## Numerical results for crystals that contain magnesium: volume per atom, density and electronic permittivity

The table lists the calculated volume per atom, density and electronic permittivity of 18 crystals that contain magnesium. All values were obtained with LDA in Quantum ESPRESSO 7.5.

| crystal | structure | volume per atom (Å³) | density (g/cm³) | electronic relative permittivity |
|---|---|---|---|---|
| MgTe | zinc blende | 32.25 | 3.910 | 5.641 |
| KMgSb | P4/nmm | 29.43 | 3.483 | 7.821 |
| MgSe | zinc blende | 25.31 | 3.388 | 4.816 |
| MgS | zinc blende | 21.87 | 2.140 | 4.203 |
| MgSe | rock salt | 19.60 | 4.375 | 6.740 |
| Mg3SeS2 | P-3m1 | 17.76 | 3.366 | 5.981 |
| MgS | rock salt | 16.87 | 2.774 | 5.597 |
| MgC2 | rutile | 12.16 | 2.200 | 4.348 |
| MgO | zinc blende | 11.51 | 2.907 | 3.046 |
| MgZnO2 | P3m1 | 11.41 | 4.427 | 3.748 |
| MgSnO3 | R-3 | 10.98 | 5.776 | 3.870 |
| MgF2 | rutile | 10.43 | 3.307 | 2.054 |
| Mg2TiSiO6 | R3 | 9.22 | 3.973 | 4.076 |
| MgZnO2 | R-3m | 9.19 | 5.497 | 3.991 |
| Mg2SiGeO6 | R3 | 9.04 | 4.507 | 3.403 |
| MgO | rock salt | 9.02 | 3.709 | 3.189 |
| MgSiO3 | R-3 | 8.59 | 3.882 | 3.178 |
| MgBe2N2 | P-3m1 | 7.34 | 3.181 | 4.603 |

Across the table, the volume per atom mostly increases with the electronic permittivity. MgBe2N2 and MgO (zinc blende) depart from this tendency. The electronic permittivity of MgBe2N2 is higher (4.603 against 3.046), but its volume per atom is smaller (7.34 Å³ against 11.51 Å³). Of all entries, KMgSb has the highest electronic permittivity (7.821) and MgF2 the lowest electronic permittivity (2.054).